# Computed values of formation energy and mean nearest-neighbour distance for crystals of space group Amm2 that contain arsenic

The table lists the formation energy and mean nearest-neighbour distance of 16 crystals of space group Amm2 that contain arsenic, calculated with MACE-MPA-0 in MACE. The mean atomic mass is determined by the formula and requires no calculation.

```json
[
  {"crystal": "InAs3Se2O4", "formation energy (eV/atom)": -0.761, "mean atomic mass (u)": 56.15, "mean nearest-neighbour distance (Å)": 2.2392},
  {"crystal": "In4AsP3", "formation energy (eV/atom)": -0.232, "mean atomic mass (u)": 78.39, "mean nearest-neighbour distance (Å)": 2.5970},
  {"crystal": "CrW2As2C", "formation energy (eV/atom)": 0.191, "mean atomic mass (u)": 96.92, "mean nearest-neighbour distance (Å)": 2.3422},
  {"crystal": "Li4Cu4As3P", "formation energy (eV/atom)": -0.382, "mean atomic mass (u)": 44.81, "mean nearest-neighbour distance (Å)": 2.4783},
  {"crystal": "Ga2In4Sb3As3", "formation energy (eV/atom)": 0.013, "mean atomic mass (u)": 99.06, "mean nearest-neighbour distance (Å)": 2.7623},
  {"crystal": "Ga3InBiAs3", "formation energy (eV/atom)": -0.201, "mean atomic mass (u)": 94.72, "mean nearest-neighbour distance (Å)": 2.5490},
  {"crystal": "Ta2NbAsO10", "formation energy (eV/atom)": -2.442, "mean atomic mass (u)": 49.27, "mean nearest-neighbour distance (Å)": 1.8376},
  {"crystal": "Cu8SbAs3", "formation energy (eV/atom)": 0.028, "mean atomic mass (u)": 71.24, "mean nearest-neighbour distance (Å)": 2.5436},
  {"crystal": "NbSb2AsO10", "formation energy (eV/atom)": -1.606, "mean atomic mass (u)": 40.81, "mean nearest-neighbour distance (Å)": 1.8598},
  {"crystal": "Ga2In2Sb3As", "formation energy (eV/atom)": -0.153, "mean atomic mass (u)": 101.16, "mean nearest-neighbour distance (Å)": 2.6585},
  {"crystal": "Ga3AlAs4", "formation energy (eV/atom)": -0.387, "mean atomic mass (u)": 66.98, "mean nearest-neighbour distance (Å)": 2.4796},
  {"crystal": "Al2In2AsP3", "formation energy (eV/atom)": -0.401, "mean atomic mass (u)": 56.43, "mean nearest-neighbour distance (Å)": 2.4510},
  {"crystal": "Li4Mn4As3P", "formation energy (eV/atom)": -0.538, "mean atomic mass (u)": 41.94, "mean nearest-neighbour distance (Å)": 2.4681},
  {"crystal": "AlGa3SbAs3", "formation energy (eV/atom)": -0.299, "mean atomic mass (u)": 72.83, "mean nearest-neighbour distance (Å)": 2.5075},
  {"crystal": "Al4As3P", "formation energy (eV/atom)": -0.516, "mean atomic mass (u)": 45.46, "mean nearest-neighbour distance (Å)": 2.4305},
  {"crystal": "Ga4Sb3As", "formation energy (eV/atom)": -0.187, "mean atomic mass (u)": 89.89, "mean nearest-neighbour distance (Å)": 2.5921}
]
```

In general, the mean nearest-neighbour distance is larger where the mean atomic mass is higher. Contrary to this tendency, the mean nearest-neighbour distance of CrW2As2C (2.3422 Å) is smaller than that of Cu8SbAs3 (2.5436 Å), even though the mean atomic mass of CrW2As2C (96.92 u) is higher than that of Cu8SbAs3 (71.24 u).